## Fermi velocity, formation energy and density of states near the Fermi level for a set of crystals that contain tin

Here you will find 6 crystals that contain tin, each with its Fermi velocity, formation energy and density of states near the Fermi level. None of these values are measured. They come from LDA calculations run in Quantum ESPRESSO 7.5.

```json
[
  {"crystal": "SnP", "structure": "zinc blende", "mean Fermi velocity (×10⁵ m/s)": 5.0, "formation energy (eV/atom)": 0.262, "DOS within 0.2 eV of the Fermi level (states/eV per atom)": 1.00},
  {"crystal": "SnPbSb2", "structure": "P-6m2", "mean Fermi velocity (×10⁵ m/s)": 6.8, "formation energy (eV/atom)": 0.124, "DOS within 0.2 eV of the Fermi level (states/eV per atom)": 0.27},
  {"crystal": "NiSn", "structure": "CsCl type", "mean Fermi velocity (×10⁵ m/s)": 6.2, "formation energy (eV/atom)": -0.020, "DOS within 0.2 eV of the Fermi level (states/eV per atom)": 0.53},
  {"crystal": "SnP", "structure": "rock salt", "mean Fermi velocity (×10⁵ m/s)": 14.3, "formation energy (eV/atom)": -0.071, "DOS within 0.2 eV of the Fermi level (states/eV per atom)": 0.31},
  {"crystal": "AuSn", "structure": "NiAs type", "mean Fermi velocity (×10⁵ m/s)": 11.4, "formation energy (eV/atom)": -0.209, "DOS within 0.2 eV of the Fermi level (states/eV per atom)": 0.32},
  {"crystal": "LiCdPtSn", "structure": "F-43m", "mean Fermi velocity (×10⁵ m/s)": 10.2, "formation energy (eV/atom)": -0.517, "DOS within 0.2 eV of the Fermi level (states/eV per atom)": 0.25}
]
```

As a rule, the formation energy is lower where the Fermi velocity is higher. This is a tendency, not a strict law. Compare SnP (rock salt) with LiCdPtSn. Although SnP (rock salt) has the higher Fermi velocity (14.3 ×10⁵ m/s, against 10.2 ×10⁵ m/s), its formation energy of -0.071 eV/atom is higher than the -0.517 eV/atom of LiCdPtSn. SnP (zinc blende) has the highest formation energy in the table, at 0.262 eV/atom. The lowest formation energy belongs to LiCdPtSn, at -0.517 eV/atom.